Calculations with PET-OMat-S in UPET give the mean nearest-neighbour distance and density listed below for 10 crystals that contain potassium. The column of mean atomic mass requires no calculation, as it is determined by the formula.

```
crystal    structure  mean nearest-neighbour distance (Å)  mean atomic mass (u)  density (g/cm³)
K2CO3           C2/c                               1.7936                  23.0            2.309
K3Ca2SbO6       Fddd                               2.2683                  34.6            3.720
K2HBrO        P2_1/m                               2.0834                  35.0            2.416
KZr2FeO6        Amm2                               2.0806                  37.3            4.279
K3SbO4         P-43n                               2.2170                  37.9            2.927
K2SeBr6       I4/mmm                               2.8625                  70.7            3.439
K2MnTe2         Ibam                               3.0881                  77.7            3.436
KLaSe2          R-3m                               3.1275                  84.0            4.235
K3ScI6         Fm-3m                               3.2385                  92.4            3.166
KIn9Ni2       P6/mmm                               2.8491                  99.2            6.601
```

The mean nearest-neighbour distance is largest for K3ScI6, at 3.2385 Å, and smallest for K2CO3, at 1.7936 Å. Crystals with a larger mean nearest-neighbour distance tend to have a higher mean atomic mass as well. The tendency does not hold for every pair. For K3Ca2SbO6, the mean nearest-neighbour distance is larger than for KZr2FeO6 (2.2683 Å and 2.0806 Å), but the mean atomic mass is lower (34.6 u and 37.3 u).

Not all of the crystals considered here are necessarily accessible, since calculations of this kind do not decide that, and some exist only on paper.